## Mean nearest-neighbour distance, formation energy and minimum optical phonon frequency for a set of crystals that contain tantalum

For 11 crystals that contain tantalum we computed the mean nearest-neighbour distance, formation energy and minimum optical phonon frequency at the PET-OMAD-S level in UPET 0.3.1. The results are given in the following table.

```
crystal            mean nearest-neighbour distance (Å)  formation energy (eV/atom)  min. optical phonon at Γ (cm⁻¹)
Mg2ScTaS6 (Fm-3m)                               2.5848                      -0.780                           -210.6
Ta5As6 (P6_3/mcm)                               2.5859                      -0.255                            -59.1
TiTa4Ru5 (P4/mmm)                               2.6908                      -0.398                             45.7
TaWAs4 (Cmmm)                                   2.7143                      -0.031                             48.3
Ta2NbW3 (Cmmm)                                  2.7773                      -0.039                             50.2
Ta4V6SiGe (P-3m1)                               2.5685                      -0.334                             89.5
TaNb (P4/nmm)                                   2.8318                       0.000                             97.1
Ta6CN2 (P312)                                   2.1488                      -0.959                            103.1
TaAu (P4/mmm)                                   2.8510                      -0.099                            104.5
TaW2N3 (R32)                                    2.1898                      -0.680                            158.6
TiTaN2 (P-6m2)                                  2.1678                      -1.535                            188.8
```

Looking at the mean nearest-neighbour distance, TaAu comes out on top with 2.8510 Å, and Ta6CN2 comes last with 2.1488 Å. Crystals with a higher formation energy tend to have a larger mean nearest-neighbour distance as well, though not in every case. One exception is TaWAs4 compared with TaAu: TaWAs4 has the higher formation energy of the two (-0.031 eV/atom against -0.099 eV/atom), yet its mean nearest-neighbour distance is smaller (2.7143 Å against 2.8510 Å).

A negative entry in the phonon frequencies above marks an imaginary frequency. Where one appears, the structure is not stable as given.